## Minimum direct gaps for a set of crystals of four elements

Table 1 lists the minimum direct gaps of 8 crystals of four elements, calculated at the MS2 level with GPAW 26.7.0. For the geometries, we relied on an earlier relaxation with PBEsol. The mean atomic mass is not a calculated quantity but follows directly from the chemical formula. It should be kept in mind that calculations of this kind say nothing about whether all of these crystals can be made. Several exist only on paper.

```
crystal             minimum direct gap (eV)  mean atomic mass (u)
LaLuAl2O6 (R32)                        5.34                    46
KNa2AlF6 (Fm-3m)                       5.69                    23
AlGaAsP (Pmm2)                         1.75                    51
ZrTiPb2O6 (Pmm2)                       2.57                    65
RbNaH2O2 (Pm)                          2.98                    24
TaNbCu6Se8 (P-42m)                     1.80                    80
Li3TaTe2Se2 (Cmm2)                     2.50                    77
GaInSbP (R3m)                          0.37                    84
```

Across the table, minimum direct gap and mean atomic mass broadly move in opposite directions. For Li3TaTe2Se2 and AlGaAsP, the trend does not hold: the minimum direct gap is 2.50 eV for Li3TaTe2Se2 and 1.75 eV for AlGaAsP, whereas the mean atomic mass is 77 u and 51 u, respectively, so the mean atomic mass of Li3TaTe2Se2 is higher. Of all entries, KNa2AlF6 has the largest minimum direct gap (5.69 eV) and GaInSbP the smallest (0.37 eV).